I used GPAW 26.7.0 with LDA to calculate the volume per atom and density of 8 crystals of three elements. The table collects the results. No calculation was needed for the mean atomic mass, since the formula fixes it.

| crystal | structure | mean atomic mass (u) | volume per atom (Å³) | density (g/cm³) |
|---|---|---|---|---|
| TaNbRu2 | Heusler | 119.0 | 15.1 | 13.08 |
| LuNiBi | half-Heusler | 147.5 | 20.1 | 12.17 |
| TiTaCo6 | P4/mmm | 72.8 | 11.0 | 11.01 |
| HfPbS3 | Pnma | 96.4 | 22.1 | 7.26 |
| RbNbO3 | cubic perovskite | 45.3 | 12.6 | 5.96 |
| InB3N4 | P-43m | 25.4 | 7.8 | 5.43 |
| CaCu2Si2 | I4/mmm | 44.7 | 15.3 | 4.83 |
| Si4GeSn | C222_1 | 50.6 | 22.1 | 3.80 |

I find that a higher density usually goes with a higher mean atomic mass here. One deviation concerns InB3N4 and Si4GeSn: with 5.43 g/cm³ against 3.80 g/cm³, InB3N4 has the higher density, yet its mean atomic mass, 25.4 u, is lower than the 50.6 u of Si4GeSn. The lower density of Si4GeSn comes from the larger volume per atom: 22.1 Å³ for Si4GeSn against 7.8 Å³ for InB3N4. This more than makes up for the heavier atoms of Si4GeSn.